Ionisation energy and band gap across films that contain oxygen

For 8 films that contain oxygen, ionisation energy and band gap were calculated with HSE06@PBE using GPAW. The results are tabulated below. All structures had been relaxed with r2SCAN before these calculations.

| crystal | crystal structure | film | ionisation energy (eV) | band gap (eV) |
|---|---|---|---|---|
| TaInO4(001) | P2/c | 10.3 Å | 7.99 | 4.5 |
| Al2Ge2O7(001) | C2/c | 4.6 Å | 7.90 | 5.1 |
| LaTaSiGeO8(100) | I-4m2 | 3.5 Å | 7.88 | 3.9 |
| MgZn2O3(010) | Imm2 | 4.8 Å | 7.27 | 3.6 |
| MgHfIn2O6(11-20) | P-3m1 | 7.0 Å | 7.05 | 3.4 |
| Li3Al2GaO6(010) | C2/m | 4.3 Å | 6.72 | 4.1 |
| Sb2O3(001) | Pccn | 5.4 Å | 6.46 | 1.4 |
| Cs2O(11-20) | R-3m | 18.6 Å | 3.27 | 2.1 |

The band gap is largest for Al2Ge2O7(001), at 5.1 eV, and smallest for Sb2O3(001), at 1.4 eV. A larger band gap generally goes with a higher ionisation energy in this set. One exception is Li3Al2GaO6(010) compared with MgZn2O3(010): its band gap is larger (4.1 eV against 3.6 eV), but its ionisation energy is lower (6.72 eV against 7.27 eV).